Calculated values of the surface energy, density of states near the Fermi level and work function for 10 films that contain germanium are summarized below. The calculations used PBE as implemented in VASP.

```
crystal	crystal structure	film	surface energy (J/m²)	DOS within 0.2 eV of the Fermi level (states/eV per atom)	work function (eV)
MoSiGe(100)	I4mm	9.8 Å	2.21	0.567	4.666
WMoSi3Ge(010)	Amm2	4.6 Å	1.99	0.712	4.367
Hf3CoPd2Ge3(010)	Amm2	11.8 Å	1.94	0.518	3.670
NiPtSiGe(010)	Pmc2_1	18.0 Å	1.61	0.410	4.683
PtIrGe2(010)	Pmc2_1	18.8 Å	1.60	0.200	4.742
Pd2SiGe(001)	P2_1/m	12.6 Å	1.11	0.426	4.471
LuAuGe(11-20)	P6_3mc	4.4 Å	1.10	0.413	4.174
TiNbGe2(010)	Cmmm	7.2 Å	1.09	0.771	3.940
MnGaGe(001)	P4/nmm	11.7 Å	1.05	0.529	4.726
NiRuGe2(110)	P4/mmm	6.5 Å	0.75	0.664	4.554
```

- The surface energy ranges from 0.75 J/m² for NiRuGe2(110) to 2.21 J/m² for MoSiGe(100).
- No systematic connection between the density of states near the Fermi level and the surface energy is apparent in these results.
- The 4 crystals that contain silicon have a mean surface energy of 1.73 J/m², the others one of 1.26 J/m².